# Crystals of space group R-3m that contain oxygen: band gap, Fermi velocity and density

I ran r2SCAN calculations in VASP for 10 crystals of space group R-3m that contain oxygen, and the table collects the resulting band gap, Fermi velocity and density.

```
crystal,band gap (eV),mean Fermi velocity (×10⁵ m/s),density (g/cm³)
VGaO2,0.00,3.039,5.8
In2TeO,0.00,5.272,7.3
PtSnO2,0.00,4.261,9.8
PtGeO2,0.00,3.976,10.1
AgAuO2,0.00,3.353,9.2
MgPdO2,0.00,1.574,6.5
LiVO2,0.00,2.897,4.5
NaTiO2,0.00,2.988,4.1
NiPdO2,0.00,3.121,7.7
AlHgO2,0.00,3.714,9.3
```

Of all the crystals in the table, PtGeO2 has the highest density, 10.1 g/cm³. The lowest density, 4.1 g/cm³, belongs to NaTiO2. I see a general tendency for the density to be higher when the Fermi velocity is higher. It is a tendency, not a law.

In2TeO and AlHgO2 break the pattern. With 5.272 ×10⁵ m/s, In2TeO has the higher Fermi velocity (against 3.714 ×10⁵ m/s for AlHgO2), while its density of 7.3 g/cm³ is lower than the 9.3 g/cm³ of AlHgO2. A further case is NaTiO2 compared with MgPdO2. Here NaTiO2 has the higher Fermi velocity (2.988 ×10⁵ m/s, against 1.574 ×10⁵ m/s for MgPdO2), and still its density of 4.1 g/cm³ is lower than the 6.5 g/cm³ I obtained for MgPdO2.